Table of effective electron mass and effective hole mass: crystals of three elements

The following 11 crystals of three elements were calculated with MGGAC in VASP 6.6.1, and the table reports their effective electron mass and effective hole mass. The crystal structures used here had previously been relaxed with HSE06. The mean atomic mass column follows from the formula of each crystal and is included for reference.

```
crystal            electron mass (mₑ)  mean atomic mass (u)  hole mass (mₑ)
Nb2MoO8 (Cmm2)                  1.594                    37            2.25
Ca2HfO4 (I4/mmm)                0.529                    46            1.44
LaAlO3 (R-3c)                   0.735                    43            1.64
ScInS2 (P6_3/mmc)               0.419                    56            0.33
Si5SnN8 (Pm)                    0.551                    27            1.21
Ca2SnO4 (I4/mmm)                0.385                    38            1.32
SrPbO2 (P-3m1)                  0.464                    82            0.74
Ge2Bi2Se5 (Cm)                  0.211                   106            0.43
Ca2PbO4 (I4/mmm)                0.419                    50            1.41
SrCaO2 (P-3m1)                  0.773                    40            0.92
YTaO4 (P2/c)                    1.781                    56            1.99
```

Crystals with a larger effective electron mass tend to have a larger effective hole mass as well, although the trend is not without exceptions. A case that does not fit is the comparison of SrPbO2 (effective electron mass 0.464 mₑ, effective hole mass 0.74 mₑ) with Ca2SnO4 (effective electron mass 0.385 mₑ, effective hole mass 1.32 mₑ), where the larger effective electron mass is accompanied by a smaller effective hole mass.

Among the crystals listed, Nb2MoO8 has the largest effective hole mass, at 2.25 mₑ, while ScInS2 has the smallest, at 0.33 mₑ. The 8 crystals that contain oxygen have a mean effective hole mass of 1.46 mₑ, compared with 0.66 mₑ for the others.